This table gives the distance to the site's neighbours and change in volume per atom of 10 point defects in crystals that contain zinc. The values come from PBE calculations run in VASP 6.6.1.

| crystal | crystal structure | defect | mean distance to neighbours (Å) | change in volume (%) |
|---|---|---|---|---|
| ZnAl4Pd | I422 | Sn-doped, cell of 24 atoms | 2.8022 | 3.52 |
| ZnCd2S3 | P3m1 | In-doped, cell of 36 atoms | 2.6766 | 2.21 |
| ZnCu4 | I4/m | 16.7% Au | 2.6545 | 1.29 |
| Zn6SeS5 | P3m1 | 5% Cl | 2.5969 | 1.66 |
| Zn2SeS | P3m1 | Cu-doped, +3% biaxial strain in the (0001) plane, cell of 36 atoms | 2.4207 | -0.40 |
| MnZnS2 | P3m1 | 25% Cu | 2.3316 | -3.55 |
| ZnSnO2 | Pm | 12.5% N | 2.0718 | -2.15 |
| MgZn3O4 | P3m1 | 16.7% Al | 1.8822 | 2.18 |
| MgZn3Cd2O6 | P3m1 | 11.1% Al | 1.8252 | -0.79 |
| Zn5BeO6 | P31m | 6.67% B | 1.5341 | -3.09 |

The change in volume per atom ranges from -3.55 % for MnZnS2 with 25% Cu to 3.52 % for Sn-doped ZnAl4Pd. As a rule, a larger distance to the site's neighbours comes with a larger change in volume per atom. The trend is clear but not strict. Cu-doped Zn2SeS and MgZn3O4 with 16.7% Al go against this tendency. Cu-doped Zn2SeS has the larger distance to the site's neighbours of the two (2.4207 Å against 1.8822 Å). Yet its change in volume per atom is smaller (-0.40 % against 2.18 %). Likewise, MnZnS2 with 25% Cu runs against the tendency when compared with MgZn3Cd2O6 with 11.1% Al. Its distance to the site's neighbours of 2.3316 Å is larger than the 1.8252 Å of MgZn3Cd2O6 with 11.1% Al. Its change in volume per atom of -3.55 % is smaller than the -0.79 % of MgZn3Cd2O6 with 11.1% Al.